# Elastic constant C44, Debye temperature and band gap across crystals that contain cadmium

We ran PBE calculations in Quantum ESPRESSO on 12 crystals that contain cadmium, and what you see in the table are the resulting elastic constant C44, Debye temperature and band gap. Keep in mind that the mean atomic mass comes from the formula, not from the calculations.

| crystal | C44 (GPa) | mean atomic mass (u) | elastic Debye temperature (K) | band gap (eV) |
|---|---|---|---|---|
| AlInCdTe4 (I-4) | 18.3 | 109.23 | 166.79 | 1.2 |
| MgZn2CdTe4 (P3m1) | 12.9 | 97.23 | 186.95 | 1.0 |
| Zn3CdSe4 (P-43m) | 31.3 | 78.05 | 240.18 | 0.9 |
| Cs2CdCl4 (I4/mmm) | 4.7 | 74.29 | 144.80 | 3.1 |
| Cs2CdF4 (I4/mmm) | 9.4 | 64.89 | 194.18 | 4.0 |
| CdO (rock salt) | 46.4 | 64.20 | 332.86 | 0.0 |
| CdO (zinc blende) | 30.8 | 64.20 | 219.82 | 0.0 |
| BeCd2SeS2 (P3m1) | 18.6 | 62.82 | 253.86 | 1.5 |
| BeCdSeS (P3m1) | 22.9 | 58.11 | 271.00 | 1.0 |
| ZrCdO3 (R32) | 34.1 | 50.33 | 348.74 | 2.4 |
| Sc2CdS4 (I-4) | 13.0 | 47.22 | 199.48 | 2.4 |
| Mg2ZnCdS4 (I-42m) | 30.8 | 44.33 | 304.44 | 2.3 |

Now compare elastic constant C44 with Debye temperature: crystals with a higher elastic constant C44 mostly have a higher Debye temperature too. Against the trend, AlInCdTe4 has a higher elastic constant C44 than Cs2CdF4, 18.3 GPa against 9.4 GPa, and a Debye temperature that is lower, 166.79 K against 194.18 K. We can write down one more exception with Zn3CdSe4 and BeCdSeS. The elastic constant C44 is higher for Zn3CdSe4, 31.3 GPa compared with 22.9 GPa for BeCdSeS. For Debye temperature, though, the value of Zn3CdSe4, 240.18 K, is lower than the value of BeCdSeS, 271.00 K.

Whether all of these crystals can be made is a separate question that calculations of this kind do not answer, since some exist only on paper.